Minimum optical phonon frequency and longitudinal speed of sound of crystals that contain phosphorus

Using UPET 0.3.1 at the PET-OMAD-S+D3(BJ) level, we have calculated the minimum optical phonon frequency and longitudinal speed of sound of 9 crystals that contain phosphorus, and the table below sets them side by side.

| crystal | structure | min. optical phonon at Γ (cm⁻¹) | longitudinal speed of sound (km/s) |
|---|---|---|---|
| GaAlP2 | R3m | 81.50 | 6.6 |
| Al5GaAs2P4 | Cm | 62.70 | 6.5 |
| Ga5As4P | R3m | 40.88 | 4.9 |
| Ga4SbAs2P | P-42m | 64.31 | 4.7 |
| In2AsP | P3m1 | 43.42 | 4.3 |
| Al2AsP | P3m1 | 74.39 | 6.5 |
| Al6SbAsP4 | Cm | 69.86 | 6.5 |
| Al4Ga2AsP5 | Cm | 67.44 | 6.5 |
| Ga2AsP | P3m1 | 56.62 | 5.2 |

The longitudinal speed of sound ranges from 4.3 km/s for In2AsP up to 6.6 km/s for GaAlP2. In most cases, a crystal with a higher longitudinal speed of sound also has a higher minimum optical phonon frequency, though this should be read as a tendency rather than a strict rule. Looking closely, Ga2AsP and Ga4SbAs2P do not fit the pattern. The longitudinal speed of sound is 5.2 km/s for Ga2AsP and 4.7 km/s for Ga4SbAs2P, while the minimum optical phonon frequency is 56.62 cm⁻¹ for Ga2AsP and 64.31 cm⁻¹ for Ga4SbAs2P, so the minimum optical phonon frequency of Ga2AsP is lower. In the series Al2AsP 6.5 km/s, Ga2AsP 5.2 km/s, In2AsP 4.3 km/s, only one element changes, moving down a group of the periodic table, and the longitudinal speed of sound falls at every step. Among the crystals, 5 contain aluminium. Their longitudinal speed of sound averages 6.5 km/s, and that of the others averages 4.8 km/s.